For 18 films with (001) faces that contain germanium, the mean nearest-neighbour distance and surface energy were computed at the PET-OMat-S level in UPET and are listed here.

| crystal | crystal structure | film | mean nearest-neighbour distance (Å) | surface energy (J/m²) |
|---|---|---|---|---|
| Ta3Si4Ge2(001) | C222 | 13.3 Å | 2.605 | 2.068 |
| SrCoGe2O6(001) | C2/c | 10.5 Å | 1.862 | 0.809 |
| NiIrGe(001) | P4/nmm | 12.2 Å | 2.464 | 1.554 |
| GeC(001) | rock salt | 6.5 Å | 2.106 | 0.728 |
| ZrGe(001) | rock salt | 5.4 Å | 2.769 | 0.961 |
| Ti2Si3Ge(001) | P2/c | 4.3 Å | 2.496 | 1.500 |
| CoNiSiGe(001) | P2_1 | 13.6 Å | 2.311 | 1.227 |
| CrGeTe2(001) | Pnnm | 8.2 Å | 2.771 | 0.288 |
| Ta2NbSi3Ge3(001) | C2 | 13.3 Å | 2.614 | 1.712 |
| WSiGe(001) | Cmcm | 11.6 Å | 2.585 | 1.651 |
| W2MoSi4Ge2(001) | C2 | 13.4 Å | 2.524 | 1.218 |
| NiGe(001) | Pnma | 11.7 Å | 2.367 | 1.244 |
| TiTa2Si3Ge3(001) | C2 | 6.7 Å | 2.613 | 1.759 |
| Ru2SiGe(001) | P2_1 | 4.8 Å | 2.427 | 1.951 |
| LaTiGe2(001) | Cmcm | 8.3 Å | 2.734 | 1.157 |
| FeGe(001) | P2_13 | 4.7 Å | 2.414 | 1.027 |
| ZrGeO4(001) | I4_1/a | 8.0 Å | 1.851 | 0.842 |
| GeTe(001) | P4/nmm | 13.3 Å | 2.812 | 0.117 |

No clear trend linked the surface energy to the mean nearest-neighbour distance in this set of crystals. Taking only the 8 crystals that contain silicon gave a mean surface energy of 1.636 J/m². The other crystals averaged 0.873 J/m². The highest surface energy in the table was found for Ta3Si4Ge2(001), at 2.068 J/m². The lowest surface energy was that of GeTe(001), at 0.117 J/m².